## Calculated density, formation energy and volume per atom for crystals that contain sulfur

The table lists density, formation energy and volume per atom for 8 crystals that contain sulfur, calculated with MACE-MPA-0 in MACE 0.3.16. Mean atomic mass comes from the formula, not from the calculations.

```
crystal	structure	mean atomic mass (u)	density (g/cm³)	formation energy (eV/atom)	volume per atom (Å³)
Cu5Se2S3	R3m	57.19	4.9	-0.172	19.204
Sn5Te2SeS2	I4mm	99.18	5.6	-0.343	29.414
NiCuS2	P-6m2	46.59	4.8	-0.199	16.196
Zn3CdHg2Se3S3	Cm	86.90	5.8	-0.490	25.043
Zn4Te2SeS	Pmm2	78.47	5.0	-0.589	25.812
Na2Pt4Se3S3	Cm	96.62	7.3	-0.593	22.089
K3Nb2Ag6PS12	I222	56.92	3.8	-0.627	25.102
Hg5TeS4	I-4m2	125.88	7.2	-0.135	28.997
```

The mean atomic mass and the volume per atom tend to increase together across the table. The trend breaks for Na2Pt4Se3S3 and Zn4Te2SeS. Although the mean atomic mass of Na2Pt4Se3S3 is higher, at 96.62 u against 78.47 u, its volume per atom of 22.089 Å³ is smaller than the 25.812 Å³ of Zn4Te2SeS. The volume per atom is largest for Sn5Te2SeS2 at 29.414 Å³ and smallest for NiCuS2 at 16.196 Å³.